Calculated effective hole mass and band gap for crystals of space group R3 that contain oxygen

Effective hole mass and band gap were calculated for 8 crystals of space group R3 that contain oxygen with RPBE in SIESTA and are collected below. Crystal structures were relaxed with PBEsol before these calculations. Mean atomic mass: taken from the formula, not computed.

```json
[
  {"crystal": "In3BiO6", "hole mass (mₑ)": 2.4, "mean atomic mass (u)": 65, "band gap (eV)": 1.90},
  {"crystal": "ScFeBi2O6", "hole mass (mₑ)": 4.2, "mean atomic mass (u)": 61, "band gap (eV)": 1.10},
  {"crystal": "MgCdGeSnO6", "hole mass (mₑ)": 2.0, "mean atomic mass (u)": 42, "band gap (eV)": 1.68},
  {"crystal": "Li2NbBiO6", "hole mass (mₑ)": 2.3, "mean atomic mass (u)": 41, "band gap (eV)": 1.65},
  {"crystal": "NaLiTaNbO6", "hole mass (mₑ)": 2.8, "mean atomic mass (u)": 40, "band gap (eV)": 3.15},
  {"crystal": "MgZnGeSnO6", "hole mass (mₑ)": 2.5, "mean atomic mass (u)": 38, "band gap (eV)": 2.56},
  {"crystal": "Zn2SiSnO6", "hole mass (mₑ)": 2.2, "mean atomic mass (u)": 37, "band gap (eV)": 2.57},
  {"crystal": "Sc2Al3In3O12", "hole mass (mₑ)": 3.5, "mean atomic mass (u)": 35, "band gap (eV)": 3.27}
]
```

Effective hole mass and band gap show no consistent trend here. Of all entries, ScFeBi2O6 has the largest effective hole mass and MgCdGeSnO6 the smallest (4.2 mₑ and 2.0 mₑ). Crystals that contain tin: 3, mean effective hole mass 2.2 mₑ. All others: mean 3.0 mₑ.

Measured band gaps are usually larger than those from RPBE.